Calculated with r2SCAN in VASP: density of states near the Fermi level and defect formation energy for 13 hafnium vacancies.

| crystal | crystal structure | defect | DOS within 0.4 eV of the Fermi level (states/eV per atom) | defect formation energy (eV) |
|---|---|---|---|---|
| ZrHfC2 | R-3m | Hf vacancy, cell of 27 atoms | 0.29 | 9.86 |
| Hf3TiC4 | Pmmm | Hf vacancy (site 2 of 2), cell of 31 atoms | 0.23 | 9.62 |
| Hf5NbC6 | P-3m1 | Hf vacancy (site 3 of 3), cell of 47 atoms | 0.19 | 8.52 |
| Hf2Ta3NbC6 | Pm | Hf vacancy (site 2 of 2), cell of 23 atoms | 0.24 | 6.30 |
| ZrHfCN | R3m | Hf vacancy, cell of 27 atoms | 0.16 | 5.46 |
| ScHf6N8 | Fm-3m | Hf vacancy, cell of 29 atoms | 0.09 | 5.20 |
| Zr2HfTiSi4 | Pm | Hf vacancy, cell of 31 atoms | 0.39 | 3.74 |
| HfP | P6_3/mmc | Hf vacancy, cell of 31 atoms | 0.31 | 3.20 |
| YZrHf2 | Pmm2 | Hf vacancy (next to 6 Hf, 2 Y and 4 Zr), cell of 31 atoms | 1.02 | 2.88 |
| ZrHfN2 | Pm | Hf vacancy (site 1 of 3), cell of 23 atoms | 0.25 | 2.51 |
| Hf4BN3 | Pm-3m | Hf vacancy (next to 6 N), cell of 31 atoms | 0.20 | 2.44 |
| HfB2 | P6/mmm | Hf vacancy, cell of 53 atoms | 0.11 | 2.04 |
| HfTiIr2Si4 | Pm | Hf vacancy, cell of 31 atoms | 0.47 | 1.17 |

Density of states near the Fermi level spans from 0.09 states/eV per atom for the Hf vacancy in ScHf6N8 to 1.02 states/eV per atom for the Hf vacancy in YZrHf2. Sorting by density of states near the Fermi level gives no clear trend in defect formation energy. The defect energies are for neutral defects, with atoms exchanged with the pure elements.